# Computed Poisson's ratio, Young's modulus and mean nearest-neighbour distance for crystals that contain aluminium

For 15 crystals that contain aluminium, the Poisson's ratio, Young's modulus and mean nearest-neighbour distance given below were obtained from CHGNet 0.3.0 calculations carried out in the chgnet package.

| crystal | structure | Poisson's ratio | Young's modulus (GPa) | mean nearest-neighbour distance (Å) |
|---|---|---|---|---|
| Al2O3 | R-3c | 0.2759 | 295 | 1.88 |
| Al2O3 | R3m | 0.3107 | 237 | 1.88 |
| Al2MoO6 | P4_2/mnm | 0.2915 | 225 | 1.92 |
| TiAl2BiO6 | R3 | 0.3146 | 118 | 1.96 |
| AlCoAgO3 | Imm2 | 0.4076 | 59 | 1.99 |
| AlFe2BiO6 | R3 | 0.3519 | 119 | 2.00 |
| AlIn3N4 | R3m | 0.4107 | 63 | 2.07 |
| K2NaAlF6 | Fm-3m | 0.2661 | 60 | 2.10 |
| LaLu2AlO6 | Amm2 | 0.3396 | 140 | 2.11 |
| Y2AlN3 | Immm | 0.3264 | 190 | 2.25 |
| AlInP2 | P-4m2 | 0.4334 | 24 | 2.43 |
| AlRu | CsCl type | 0.3948 | 127 | 2.60 |
| AlIr | CsCl type | 0.3793 | 162 | 2.61 |
| LaAl2 | cubic Laves | 0.4115 | 33 | 3.04 |
| Mg3Al | Cu3Au type | 0.3925 | 28 | 3.09 |

With 295 GPa, Al2O3 (R-3c) has the highest Young's modulus of all entries, whereas the Young's modulus of AlInP2, 24 GPa, is the lowest. Poisson's ratio and Young's modulus are negatively correlated in this set: crystals whose Poisson's ratio is higher mostly have a lower Young's modulus. One exception concerns AlIr and K2NaAlF6. The Poisson's ratio is higher for AlIr (0.3793) than for K2NaAlF6 (0.2661), whereas the Young's modulus is higher for AlIr (162 GPa) than for K2NaAlF6 (60 GPa). Although the Poisson's ratio of Al2O3 (R3m), 0.3107, is almost equal to that of TiAl2BiO6, 0.3146, their Young's moduli differ clearly, at 237 GPa and 118 GPa. The 7 crystals that contain oxygen have a mean Young's modulus of 170 GPa, compared with 86 GPa for the others.